Mean nearest-neighbour distance, maximum atomic spin moment and work function across films that contain germanium

The table below lists mean nearest-neighbour distance, maximum atomic spin moment and work function for 8 films that contain germanium. All values are calculated, using PBEsol in GPAW 26.7.0.

| crystal | crystal structure | film | mean nearest-neighbour distance (Å) | max. spin moment of an atom (μB) | work function (eV) |
|---|---|---|---|---|---|
| Fe2SiGe(010) | Pmn2_1 | 16.5 Å | 2.3408 | 2.1 | 4.83 |
| TaVGe4(0001) | – | 9 Å, V at the surface | 2.5720 | 1.4 | 4.49 |
| MnGe(001) | P2_13 | 4.7 Å | 2.3828 | 2.8 | 4.44 |
| Fe3Os3Ge2(111) | – | 8 Å, Os at the surface | 2.5095 | 2.1 | 4.79 |
| HfMnAl2Ge2(100) | – | 8 Å, Hf at the surface | 2.4714 | 2.1 | 3.56 |
| TiVGe4(110) | F222 | 8.5 Å | 2.5271 | 1.3 | 4.12 |
| LuTi2Ge2Sb(100) | – | 7 Å, Lu at the surface | 2.6642 | 0.3 | 3.36 |
| FeGe(10-10) | P6/mmm | 5.7 Å | 2.4011 | 2.0 | 4.56 |

Of all these crystals, MnGe(001) has the largest maximum atomic spin moment and LuTi2Ge2Sb(100) the smallest. The values are 2.8 μB and 0.3 μB. Crystals with a larger maximum atomic spin moment mostly have a smaller mean nearest-neighbour distance. It's a tendency, not a rule. It doesn't hold for every pair. Fe3Os3Ge2(111) has a maximum atomic spin moment of 2.1 μB and FeGe(10-10) one of 2.0 μB. Still, the mean nearest-neighbour distance of Fe3Os3Ge2(111) (2.5095 Å) is larger than that of FeGe(10-10) (2.4011 Å).